Tabulated minimum direct gap, effective electron mass, minimum optical phonon frequency and effective hole mass for crystals that contain oxygen

Calculated values of the minimum direct gap, effective electron mass, minimum optical phonon frequency and effective hole mass are given below for 9 crystals that contain oxygen. They were obtained with PBE, using VASP 6.6.1.

| crystal | structure | minimum direct gap (eV) | electron mass (mₑ) | min. optical phonon at Γ (cm⁻¹) | hole mass (mₑ) |
|---|---|---|---|---|---|
| SrTiAl2O6 | R32 | 1.940 | 1.35 | -317.4 | 1.38 |
| ZrTiO4 | I-4m2 | 2.477 | 0.79 | -168.3 | 2.86 |
| Bi2O3 | P-3m1 | 1.605 | 0.27 | -32.0 | 1.10 |
| LaCuSO | P4/nmm | 1.687 | 0.65 | 61.1 | 0.81 |
| ScTaO4 | I4_1/a | 4.035 | 1.69 | 66.9 | 1.77 |
| YClO | P4/nmm | 5.125 | 0.58 | 83.4 | 0.97 |
| MgZnO2 | Pmmn | 2.030 | 0.25 | 85.5 | 1.35 |
| SiP2O7 | P6_3/m | 5.768 | 0.54 | 94.6 | 1.88 |
| Ge3SnO8 | Cmmm | 0.840 | 0.18 | 133.1 | 1.42 |

The highest minimum optical phonon frequency in the table is found for Ge3SnO8 (133.1 cm⁻¹), and the lowest minimum optical phonon frequency for SrTiAl2O6 (-317.4 cm⁻¹). A tendency is seen for the minimum optical phonon frequency to decrease as the effective electron mass increases: crystals with a larger effective electron mass mostly show a lower minimum optical phonon frequency. The tendency does not hold for ScTaO4 and ZrTiO4. Here ScTaO4 has the larger effective electron mass (1.69 mₑ, against 0.79 mₑ for ZrTiO4), but its minimum optical phonon frequency, 66.9 cm⁻¹, is higher than the -168.3 cm⁻¹ found for ZrTiO4. YClO and Bi2O3 constitute a further case in which the tendency is not obeyed. Despite the larger effective electron mass of YClO (0.58 mₑ, as against 0.27 mₑ), the minimum optical phonon frequency calculated for YClO, 83.4 cm⁻¹, is higher than the -32.0 cm⁻¹ of Bi2O3. A negative entry in the table of phonon frequencies is to be read as an imaginary frequency. Where one occurs, the structure is not stable in this form.